The table lists the gap between filled and empty levels and maximum atomic spin moment of 9 point defects in crystals that contain oxygen, calculated with WC in SIESTA.

```
crystal   crystal structure                                      defect  gap between filled and empty levels (eV)  max. spin moment of an atom (μB)
NiAs2O4            P4_2/mbc                As vacancy, cell of 27 atoms                                     0.046                              1.61
TiSiO4                F-43m                Si vacancy, cell of 23 atoms                                     0.000                              0.84
Ta3VO10                  Pm                                        5% N                                     0.000                              0.78
LaYNb2O8                 C2                  Mo-doped, cell of 24 atoms                                     0.076                              0.70
LaNbO4               I4_1/a                La vacancy, cell of 23 atoms                                     0.000                              0.63
Ti3PbO8                Cmmm  Ti vacancy (site 1 of 2), cell of 23 atoms                                     0.000                              0.60
Hf3GeO8               P-43m                Hf vacancy, cell of 23 atoms                                     0.000                              0.59
SiO2                     C2                  Ga-doped, cell of 24 atoms                                     0.088                              0.28
LuYTa2O8                 P2                  Ti-doped, cell of 24 atoms                                     0.000                              0.12
```

The maximum atomic spin moment ranges from 0.12 μB for Ti-doped LuYTa2O8 to 1.61 μB for the As vacancy in NiAs2O4. For these crystals, maximum atomic spin moment and gap between filled and empty levels vary largely independently of one another.